**Calculated maximum zone-centre phonon frequency without LO shift, lattice parameter a and density for crystals of the CsCl type**

The numbers below are calculated, not measured. They give maximum zone-centre phonon frequency without LO shift, lattice parameter a and density for 9 crystals of the CsCl type, from optB88-vdW runs in SIESTA.

<table>
<tr><th>crystal</th><th>max. phonon at Γ, no LO shift (cm⁻¹)</th><th>a (Å)</th><th>density (g/cm³)</th></tr>
<tr><td>TlBr</td><td>49</td><td>4.01</td><td>7.33</td></tr>
<tr><td>NiMo</td><td>50</td><td>2.99</td><td>9.57</td></tr>
<tr><td>HfZn</td><td>173</td><td>3.28</td><td>11.51</td></tr>
<tr><td>OsSi</td><td>232</td><td>2.98</td><td>13.68</td></tr>
<tr><td>AlCu</td><td>245</td><td>3.01</td><td>5.54</td></tr>
<tr><td>NbMo</td><td>247</td><td>3.23</td><td>9.30</td></tr>
<tr><td>MnZn</td><td>257</td><td>2.97</td><td>7.62</td></tr>
<tr><td>VMo</td><td>286</td><td>3.07</td><td>8.40</td></tr>
<tr><td>ZnFe</td><td>310</td><td>2.91</td><td>8.20</td></tr>
</table>

AlCu has the lowest density here, 5.54 g/cm³. At the other end is OsSi, with 13.68 g/cm³. In this set, maximum zone-centre phonon frequency without LO shift and density look unrelated.